**Point defects in crystals that contain oxygen with their calculated maximum atomic spin moment and maximum gap near the Fermi level**

The maximum atomic spin moment and maximum gap near the Fermi level of 10 point defects in crystals that contain oxygen are collected here. Each value is the result of a calculation with r2SCAN+D3(BJ) in the unnamed code. Before these calculations, the structures had been relaxed with r2SCAN.

\begin{tabular}{lrrrr}
\hline
crystal & crystal structure & defect & max. spin moment of an atom (μB) & max. gap near the Fermi level (eV) \\
\hline
KBe2BO3F2 & R32 & Cl-doped, cell of 36 atoms & 0.12 & 3.33 \\
Al3GaO6 & Cm & Ge-doped, cell of 40 atoms & 0.17 & 2.88 \\
CaSb2O6 & P-31m & Ge-doped, cell of 72 atoms & 0.13 & 3.47 \\
Y2O3 & R-3c & H interstitial, cell of 31 atoms & 0.41 & 2.12 \\
Ba3MgTaNbO9 & P3m1 & Nb interstitial, cell of 31 atoms & 1.27 & 1.77 \\
Y2Si2O7 & P2\_1/m & Zr-doped, cell of 44 atoms & 0.43 & 4.69 \\
ScHfTaO6 & P4\_2nm & Ta vacancy, cell of 35 atoms & 1.10 & 2.53 \\
Hf3SiO8 & Immm & Nb-doped, cell of 48 atoms & 0.46 & 2.64 \\
CaSeO4 & I4\_1/a & F-doped, cell of 24 atoms & 0.17 & 2.82 \\
MgSc2GeO6 & P2\_1/c & N-doped, cell of 40 atoms & 0.61 & 2.71 \\
\hline
\end{tabular}

At one end of the maximum gap near the Fermi level column stands Zr-doped Y2Si2O7 with 4.69 eV. At the other end stands the Nb interstitial in Ba3MgTaNbO9 with 1.77 eV. Crystals with a larger maximum gap near the Fermi level tend to have a smaller maximum atomic spin moment. N-doped MgSc2GeO6 and the H interstitial in Y2O3 go against this. Although N-doped MgSc2GeO6 has the larger maximum gap near the Fermi level of the two (2.71 eV and 2.12 eV), its maximum atomic spin moment of 0.61 μB is larger than the 0.41 μB of the H interstitial in Y2O3.